# Results for crystals that contain selenium: bulk modulus, formation energy and longitudinal speed of sound

Calculations with r2SCAN in the unnamed code provide the bulk modulus, formation energy and longitudinal speed of sound of 10 crystals that contain selenium, which are set out in the table below.

| crystal | structure | bulk modulus (GPa) | formation energy (eV/atom) | longitudinal speed of sound (km/s) |
|---|---|---|---|---|
| ZnBe3SeS3 | R3m | 86 | −1.05 | 6.79 |
| ZnAlPSe | R3m | 78 | −0.79 | 5.81 |
| Ti5Se4 | I4/m | 90 | −1.19 | 5.16 |
| Ga2CuAgSe4 | I-4 | 64 | −0.55 | 4.14 |
| Cu2HgSiTeSeS2 | Cm | 64 | −0.35 | 4.05 |
| Ge2SnPbSe4 | P4/mmm | 55 | −0.28 | 4.04 |
| Cd4SeS3 | P3m1 | 58 | −0.81 | 4.01 |
| Zn3HgSe4 | Cm | 60 | −0.67 | 3.88 |
| Pb2SeS | P4/mmm | 54 | −0.68 | 3.48 |
| Ag2H6SeSO10 | P1 | 32 | −0.92 | 3.44 |

There is a general tendency for the longitudinal speed of sound to increase along with the bulk modulus: a higher bulk modulus usually goes together with a higher longitudinal speed of sound. An exception can be seen in Zn3HgSe4 compared with Ge2SnPbSe4, since Zn3HgSe4 has a higher bulk modulus (60 GPa as opposed to 55 GPa) but a lower longitudinal speed of sound (3.88 km/s as opposed to 4.04 km/s). The mean longitudinal speed of sound is 5.49 km/s among the 3 crystals that contain zinc and 4.05 km/s among those that do not.